Using PBEsol in the unnamed plane-wave code, we calculated the mean nearest-neighbour distance, density of states near the Fermi level and work function of 16 films that contain yttrium, and the results are listed below.

| crystal | crystal structure | film | mean nearest-neighbour distance (Å) | DOS within 0.2 eV of the Fermi level (states/eV per atom) | work function (eV) |
|---|---|---|---|---|---|
| Y4HfN5(110) | I4/m | 5.3 Å | 2.211 | 0.356 | 2.294 |
| Th3Y(111) | Cu3Au type | 11.5 Å | 3.418 | 1.363 | 3.692 |
| LaYAl6(11-20) | P-6m2 | 12.9 Å | 2.825 | 0.483 | 3.678 |
| YGa3Pt(100) | I-4m2 | 6.1 Å | 2.596 | 0.507 | 3.981 |
| Lu3Y2(0001) | – | 13 Å, Y at the surface | 3.354 | 2.162 | 3.407 |
| CeYAl6(111) | – | 10 Å, Y at the surface | 2.910 | 1.094 | 3.946 |
| LuYS2(001) | – | 11 Å, Y at the surface | 2.670 | 0.478 | 2.509 |
| YRu2P2(100) | I4/mmm | 10.0 Å | 2.431 | 0.492 | 4.255 |
| YMn2GeC(100) | Cmcm | 7.4 Å | 2.051 | 0.749 | 4.010 |
| LaY(001) | – | 10 Å, La at the surface | 3.517 | 1.764 | 2.863 |
| SrYCoO4(100) | I4mm | 9.2 Å | 2.020 | 0.419 | 3.398 |
| YGe3(001) | Cmcm | 7.8 Å | 2.587 | 0.447 | 4.158 |
| YSe(001) | rock salt | 17.1 Å | 2.784 | 0.459 | 2.714 |
| YNbN2(11-20) | P6_3/mmc | 4.7 Å | 2.055 | 0.602 | 3.056 |
| AcLaY2(111) | – | 9 Å, Y at the surface | 3.546 | 2.142 | 3.255 |
| YCu2Si2(100) | – | 8 Å, Cu at the surface | 2.449 | 0.444 | 4.222 |

Crystals with a higher density of states near the Fermi level tend to have a larger mean nearest-neighbour distance as well, though there are exceptions. Counterexample: YMn2GeC(100), density of states near the Fermi level 0.749 states/eV per atom, mean nearest-neighbour distance 2.051 Å, against YSe(001), density of states near the Fermi level 0.459 states/eV per atom, mean nearest-neighbour distance 2.784 Å. The density of states near the Fermi level is higher for YMn2GeC(100), the mean nearest-neighbour distance smaller. The highest density of states near the Fermi level in the table belongs to Lu3Y2(0001) (2.162 states/eV per atom). The lowest density of states near the Fermi level belongs to Y4HfN5(110) (0.356 states/eV per atom).